## Table of mean nearest-neighbour distance and density for crystals of space group Cm that contain nitrogen

For 10 crystals of space group Cm that contain nitrogen, the mean nearest-neighbour distance and density given here were calculated with rev-vdW-DF2, using CP2K 2026.2. The mean atomic mass follows from the formula, so it is not a calculated result.

```
crystal     mean atomic mass (u)  mean nearest-neighbour distance (Å)  density (g/cm³)
Zr2VWN4                       59                                2.164              9.0
In2B2SbN3                     52                                1.744              5.4
Ta3Nb2VN3                     91                                2.104             11.7
ZrHf2Ti3N6                    56                                2.136              8.7
In2B2AsN3                     46                                1.761              5.9
TaVN                          82                                2.035             11.4
NbW2CN2                       83                                2.174             13.3
In2B2PN3                      41                                1.752              5.4
TaNbCN                        75                                2.230             11.1
TaNbN                         96                                2.151             11.9
```

At 2.230 Å, the mean nearest-neighbour distance of TaNbCN is the largest listed here. The smallest value, 1.744 Å, is that of In2B2SbN3. The mean nearest-neighbour distance and the density tend to rise together: a larger mean nearest-neighbour distance usually comes with a higher density. Zr2VWN4 goes against this trend. Its mean nearest-neighbour distance is larger than that of Ta3Nb2VN3, 2.164 Å against 2.104 Å. Yet its density is lower, 9.0 g/cm³ against 11.7 g/cm³. With mean nearest-neighbour distances of 2.164 Å and 2.174 Å, Zr2VWN4 and NbW2CN2 are almost alike in this respect, yet their densities of 9.0 g/cm³ and 13.3 g/cm³ are clearly apart.